This entry collects 11 films with (110) faces. For each one, the mean nearest-neighbour distance and surface energy were calculated with PBEsol, and the runs were done in VASP 6.6.1.

| crystal | crystal structure | film | mean nearest-neighbour distance (Å) | surface energy (J/m²) |
|---|---|---|---|---|
| AlN(110) | zinc blende | 6.2 Å | 1.824 | 2.419 |
| TaNO(110) | C2/m | 3.7 Å | 1.907 | 0.887 |
| TiMoN(110) | I4_1md | 4.4 Å | 1.952 | 2.986 |
| HfN(110) | rock salt | 8.0 Å | 2.154 | 3.083 |
| RuS2(110) | Pa-3 | 3.9 Å | 2.172 | 1.945 |
| AlCoNiRu(110) | F-43m | 4.1 Å | 2.430 | 2.252 |
| Al4Ni(110) | I4/m | 17.3 Å | 2.531 | 0.846 |
| ZrCo2Sn(110) | Heusler | 6.6 Å | 2.571 | 1.772 |
| Ni2AgSn(110) | Heusler | 6.5 Å | 2.582 | 1.350 |
| PbSe(110) | rock salt | 10.8 Å | 2.941 | 0.511 |
| CsBr(110) | CsCl type | 18.0 Å | 3.648 | 0.152 |

Of all entries, CsBr(110) has the largest mean nearest-neighbour distance (3.648 Å) and AlN(110) has the smallest mean nearest-neighbour distance (1.824 Å). By and large, the surface energy and the mean nearest-neighbour distance move in opposite directions here: where the surface energy is higher, the mean nearest-neighbour distance is usually smaller. There are exceptions, AlCoNiRu(110) among them. Its surface energy (2.252 J/m²) is higher than that of TaNO(110) (0.887 J/m²), while its mean nearest-neighbour distance (2.430 Å) is larger than that of TaNO(110) (1.907 Å).